### Surface energy and density of states near the Fermi level of films with (001) faces

We calculated the surface energy and density of states near the Fermi level of 12 films with (001) faces. The method was PBE. The calculations ran in FLEUR.

```
crystal    crystal structure    film  surface energy (J/m²)  DOS within 0.2 eV of the Fermi level (states/eV per atom)
ZrNi(001)               Cmcm  12.2 Å                  1.872                                                      0.847
Co(001)                  fcc   8.8 Å                  2.518                                                      1.173
In(001)               I4/mmm  11.6 Å                  0.373                                                      0.586
HfN(001)           rock salt   6.8 Å                  1.394                                                      0.337
W2Mo(001)               Fmmm  20.2 Å                  3.201                                                      0.624
S(001)                  Cmmm  10.3 Å                 -0.047                                                      0.520
Fe(001)                  bcc   7.1 Å                  2.542                                                      1.071
VPt2(001)               Immm   4.2 Å                  2.253                                                      1.819
HfC(001)           rock salt   9.3 Å                  1.734                                                      0.156
WSi2(001)             I4/mmm   7.8 Å                  2.431                                                      0.618
InTe(001)          rock salt  12.6 Å                  0.145                                                      0.432
AlNi(001)              P2_13   4.6 Å                  1.764                                                      0.579
```

The density of states near the Fermi level and the surface energy tend to rise together. There may be exceptions. An exception is VPt2(001). Its density of states near the Fermi level of 1.819 states/eV per atom is higher than the 0.624 states/eV per atom of W2Mo(001). Its surface energy of 2.253 J/m² is lower than the 3.201 J/m² of W2Mo(001). Compare S(001) with HfC(001). The density of states near the Fermi level is 0.520 states/eV per atom for S(001) and 0.156 states/eV per atom for HfC(001). S(001) thus has the higher density of states near the Fermi level. Its surface energy is nevertheless lower, with -0.047 J/m² versus 1.734 J/m². This is another exception. W2Mo(001) has the highest surface energy, with 3.201 J/m². S(001) has the lowest, with -0.047 J/m². A similar density of states near the Fermi level does not mean a similar surface energy. In(001) and AlNi(001) show this. Their densities of states near the Fermi level are 0.586 states/eV per atom and 0.579 states/eV per atom, their surface energies 0.373 J/m² and 1.764 J/m².